### Crystals that contain selenium: effective electron mass and band gap

Calculated values of the effective electron mass and band gap follow for 12 crystals that contain selenium. The method is PBE, and the program is GPAW with local orbitals.

```
crystal	structure	electron mass (mₑ)	band gap (eV)
Zn2SeS	P-4m2	0.13	1.49
Cd3Pb2TeSe4	Cm	0.30	1.08
Zn5Cd5Se8S2	Cm	0.08	0.65
MgCdSeS	Cm	0.17	1.62
Mg5Te3Se2	Cm	0.18	1.89
Mg5Cd5Se8S2	Cm	0.14	1.20
Mg2Zn2TeSeS2	Pm	0.17	1.03
BiSb3Te5Se	Cm	0.14	0.41
AlAgSeS	Cc	0.17	1.44
GaAuGeTeSe3	P1	0.07	0.38
Zn2Cd2Te3Se	Pmm2	0.06	0.63
Mg2Cd3TeSe4	Cm	0.11	1.03
```

The band gap ranges from 0.38 eV for GaAuGeTeSe3 to 1.89 eV for Mg5Te3Se2. A larger effective electron mass generally goes with a larger band gap. Compare Mg2Zn2TeSeS2 with Zn2SeS: the effective electron mass is 0.17 mₑ and 0.13 mₑ, so Mg2Zn2TeSeS2 has the larger effective electron mass. The band gap of Mg2Zn2TeSeS2 (1.03 eV) is nevertheless smaller than that of Zn2SeS (1.49 eV). Another counterexample: the effective electron mass is larger for Cd3Pb2TeSe4 (0.30 mₑ) than for MgCdSeS (0.17 mₑ), whereas the band gap is smaller for Cd3Pb2TeSe4 (1.08 eV) than for MgCdSeS (1.62 eV). The 5 crystals that contain magnesium have a mean band gap of 1.35 eV. The others have a mean of 0.87 eV.